### Calculated density and mean nearest-neighbour distance for crystals of space group P3m1

Calculations with MACE-MPA-0, run in MACE, gave the density and mean nearest-neighbour distance of 13 crystals of space group P3m1, which are listed in the table. The mean atomic mass was derived from the formula of each crystal rather than calculated.

\begin{tabular}{lrrr}
\hline
crystal & mean atomic mass (u) & density (g/cm³) & mean nearest-neighbour distance (Å) \\
\hline
TiCrAlC & 34.71 & 4.64 & 2.19 \\
Si3Ge9Sn4 & 75.80 & 4.92 & 2.50 \\
TiCr3Al2C2 & 35.23 & 4.99 & 2.15 \\
Al2Mo2CN3 & 37.49 & 6.37 & 2.09 \\
Zr2HfPb3Se9 & 112.89 & 6.19 & 2.71 \\
LaScAl2O6 & 33.38 & 4.90 & 2.08 \\
TaWMo & 153.58 & 15.39 & 2.76 \\
NbV2BC2 & 38.27 & 6.32 & 2.12 \\
Cu2Au4Pd3Sn3 & 132.53 & 10.80 & 2.62 \\
Ta2Nb4C3N3 & 67.63 & 10.12 & 2.21 \\
Al2GaSbP2 & 51.23 & 3.63 & 2.42 \\
Zn5SnSe3S3 & 64.89 & 4.51 & 2.44 \\
CoNiCu3Pt & 83.89 & 11.15 & 2.53 \\
\hline
\end{tabular}

- In this set, the mean nearest-neighbour distance was largest for TaWMo, with 2.76 Å, and smallest for LaScAl2O6, with 2.08 Å.
- A larger mean nearest-neighbour distance tended to go with a higher mean atomic mass in this set.
- TiCrAlC did not follow this tendency. Its mean nearest-neighbour distance was larger than that of Al2Mo2CN3 (2.19 Å against 2.09 Å), yet its mean atomic mass was lower, at 34.71 u against 37.49 u.